## Calculated minimum direct gap, mean nearest-neighbour distance, formation energy and density of crystals that contain selenium

The table below lists the minimum direct gap, mean nearest-neighbour distance, formation energy and density of 15 crystals that contain selenium, all calculated with r2SCAN+rVV10 in VASP.

```
crystal	structure	minimum direct gap (eV)	mean nearest-neighbour distance (Å)	formation energy (eV/atom)	density (g/cm³)
Mo4Te7Se	Pm	0.9	2.6768	-0.350	7.5
Sc2TeSe2	R3m	1.4	2.7407	-1.729	4.8
Sn2TeSe	P2_1/m	0.7	2.8353	-0.361	6.2
BiSb3Te2Se4	Cm	0.5	2.8979	-0.266	6.4
MgPbSe2	Cm	1.3	2.6578	-0.855	6.0
FePSe3	R-3	0.6	2.2738	-0.153	5.4
GeBi3SbSe7	P3m1	0.5	2.8483	-0.359	6.9
SbAsTe2Se	R3m	0.5	2.8904	-0.115	6.1
ZnPb3Se2S2	Cm	1.7	2.5668	-0.582	6.1
SnSe	Cmcm	0.6	2.7076	-0.467	6.2
WSeS	R3m	1.8	2.4491	-0.778	8.5
WSe2	R3m	1.7	2.5295	-0.601	9.1
SnSe	wurtzite	0.8	2.8254	-0.271	4.9
Ge7SnSe8	Cm	1.0	2.5657	-0.242	5.4
Pb8Se7S	Pmmm	0.5	3.0380	-0.698	8.2
```

Among the crystals in the table, WSe2 has the highest density, at 9.1 g/cm³, and Sc2TeSe2 the lowest, at 4.8 g/cm³. In this table, the formation energy and the density show no clear relation to each other.